Computed values: volume per atom and minimum direct gap of crystals of three elements

Below you will find 6 crystals of three elements. Their volume per atom and minimum direct gap were calculated with LDA, and GPAW was the program used. Unlike the other columns, the mean atomic mass comes from the formula alone, not from the calculations.

```
crystal           mean atomic mass (u)  volume per atom (Å³)  minimum direct gap (eV)
MgAl2C2 (P-3m1)                  20.46                  11.1                    3.003
BeWO4 (F-43m)                    42.81                  19.3                    5.178
CaMg2As2 (P-3m1)                 47.71                  22.1                    1.692
YTaO4 (P-4m2)                    55.64                  10.9                    2.829
MgIBr (P3m1)                     77.04                  28.5                    3.052
Al2BiSb (R3m)                    96.18                  29.7                    0.562
```

The largest volume per atom belongs to Al2BiSb, at 29.7 Å³. At the other end sits YTaO4, whose volume per atom of 10.9 Å³ is the smallest in the table. Next, compare mean atomic mass and volume per atom. In this table, a higher mean atomic mass usually goes along with a larger volume per atom. Not every pair follows it. Compare YTaO4 and BeWO4: the mean atomic mass of YTaO4 is 55.64 u, that of BeWO4 is 42.81 u, but for the volume per atom we find 10.9 Å³ for YTaO4 and 19.3 Å³ for BeWO4, so the volume per atom of YTaO4 is smaller. With LDA, volumes are usually a little smaller than measured ones, so the densities are a little too high.